The densities of states near the Fermi level of crystals that contain tellurium

This table holds calculated values of the densities of states near the Fermi level for 16 crystals that contain tellurium, obtained with optB86b-vdW in VASP 6.6.1. A relaxation with PBE+D3(BJ) provides the crystal structures used here. The mean atomic mass in the table is not a result of the calculations but follows from the formula.

```
crystal,structure,mean atomic mass (u),DOS within 0.2 eV of the Fermi level (states/eV per atom)
Sn2TeS3,P3m1,77,0.24
VMoTe2S2,P-6m2,78,0.43
ZrTiTeSe3,Pm,84,0.30
SnTeS,P-6m2,93,0.43
TaMoTe2S2,P-6m2,99,0.59
TaMoTe2S2,P3m1,99,0.62
TiPtTeSe3,Cm,101,0.28
VTe2,CdI2 type,102,0.72
TaSnTe2S2,P-6m2,103,0.57
GaAuTeS,R3m,107,0.13
GeTe2,P4_2/nmc,109,0.40
Hf2TeSe2S,P3m1,112,0.20
ReTeS,P-6m2,115,0.88
PtTeS,P-6m2,118,0.56
HfPt2Te6,C2/m,148,0.32
PtTe,NiAs type,161,0.56
```

The table shows no clear relation between the mean atomic mass and the density of states near the Fermi level. The mean atomic mass hardly separates TiPtTeSe3 (101 u) from VTe2 (102 u), yet their density of states near the Fermi level does: 0.28 states/eV per atom against 0.72 states/eV per atom. ReTeS has the highest density of states near the Fermi level in the table, 0.88 states/eV per atom, and GaAuTeS has the lowest, 0.13 states/eV per atom.